## Calculated change in volume per atom and distance to the site's neighbours for bismuth-doped crystals that contain germanium

This table lists the change in volume per atom and distance to the site's neighbours of 7 bismuth-doped crystals that contain germanium. We calculate all values with GFN1-xTB in tblite.

```
crystal    crystal structure                                                              defect  change in volume (%)  mean distance to neighbours (Å)
Si2Ge3Sn                C222                                          Bi-doped, cell of 24 atoms                 2.690                           2.6819
Si3Ge5Sn2               Imm2                                          Bi-doped, cell of 30 atoms                 2.120                           2.6771
Si6Ge5Sn                  Cm                                          Bi-doped, cell of 24 atoms                 1.961                           2.6927
SiGe                    P2/m                                          Bi-doped, cell of 24 atoms                 1.852                           2.6810
Ge                     Pm-3m                                          Bi-doped, cell of 32 atoms                 1.558                           2.8223
Si2GeSn                 P3m1                                          Bi-doped, cell of 32 atoms                 0.496                           2.6971
SiGe2Sn                  R3m  Bi-doped, +3% biaxial strain in the (0001) plane, cell of 28 atoms                 0.164                           2.6983
```

The data show a tendency for the change in volume per atom to fall as the distance to the site's neighbours rises, so crystals with a larger distance to the site's neighbours mostly show a smaller change in volume per atom. Bi-doped Si2Ge3Sn and Bi-doped Si3Ge5Sn2 run against this tendency: Bi-doped Si2Ge3Sn has the larger distance to the site's neighbours (2.6819 Å against 2.6771 Å), yet its change in volume per atom is larger (2.690 % against 2.120 %). The change in volume per atom ranges from 0.164 % for Bi-doped SiGe2Sn to 2.690 % for Bi-doped Si2Ge3Sn.